Here we compare density of states near the Fermi level and mean nearest-neighbour distance for 6 crystals that contain aluminium. The values come from calculations with r2SCAN+D3(BJ), run in VASP.

```
crystal                     DOS within 0.2 eV of the Fermi level (states/eV per atom)  mean nearest-neighbour distance (Å)
AlPbTe3 (P-31m)                                                                   0.6                               2.8293
Al2GeTe4 (R-3m)                                                                   0.4                               2.7283
Al2Au (antifluorite)                                                              0.3                               2.5878
LiAlAg2 (Heusler)                                                                 0.3                               2.6930
AlSb2P3 (I-4m2)                                                                   0.2                               2.5010
LaAlSe3 (cubic perovskite)                                                        0.1                               2.6470
```

Crystals with a larger mean nearest-neighbour distance mostly have a higher density of states near the Fermi level as well. The trend is not strict. LaAlSe3 goes against this. Its mean nearest-neighbour distance is larger than that of Al2Au, 2.6470 Å against 2.5878 Å. Yet its density of states near the Fermi level is lower: 0.1 states/eV per atom against 0.3 states/eV per atom. Of all the crystals here, AlPbTe3 has the largest mean nearest-neighbour distance. Its value is 2.8293 Å. The smallest mean nearest-neighbour distance is that of AlSb2P3, 2.5010 Å.